Work function and surface energy for a set of films with (010) faces

Each row gives one of 15 films with (010) faces. The columns hold the work function and surface energy, as calculated with PBE in GPAW.

| crystal | crystal structure | film | work function (eV) | surface energy (J/m²) |
|---|---|---|---|---|
| NiPdTe4(010) | C2/m | 6.0 Å | 4.70 | 0.507 |
| CoNiSiGe(010) | Pmn2_1 | 10.6 Å | 4.69 | 2.051 |
| GaPd2(010) | Pnma | 4.1 Å | 4.68 | 1.349 |
| HfVSi4(010) | Amm2 | 3.6 Å | 4.53 | 1.889 |
| NbV(010) | Cmmm | 18.6 Å | 4.50 | 2.087 |
| Ru2SbP(010) | Pmn2_1 | 19.4 Å | 4.34 | 1.483 |
| ZrTaMo(010) | Cmmm | 6.9 Å | 4.29 | 1.838 |
| TaNbCN(010) | Cm | 6.0 Å | 4.18 | 2.754 |
| AlAu(010) | P2_1/m | 3.5 Å | 4.18 | 0.884 |
| InCd(010) | Cmmm | 4.7 Å | 3.96 | 0.420 |
| ZrTiGe2(010) | Amm2 | 3.9 Å | 3.95 | 1.610 |
| ZrTe(010) | Pnma | 7.6 Å | 3.80 | 0.878 |
| CaZrSi2(010) | Amm2 | 6.1 Å | 3.70 | 1.485 |
| TiSi(010) | Cmmm | 4.2 Å | 3.66 | 1.035 |
| YVSi2(010) | Pmc2_1 | 10.8 Å | 3.15 | 1.371 |

The largest work function here is 4.70 eV, for NiPdTe4(010). The smallest is 3.15 eV, for YVSi2(010). These data show no clear trend of surface energy with work function. NiPdTe4(010) and CoNiSiGe(010) are close in work function: 4.70 eV and 4.69 eV. In surface energy they are far apart: 0.507 J/m² and 2.051 J/m².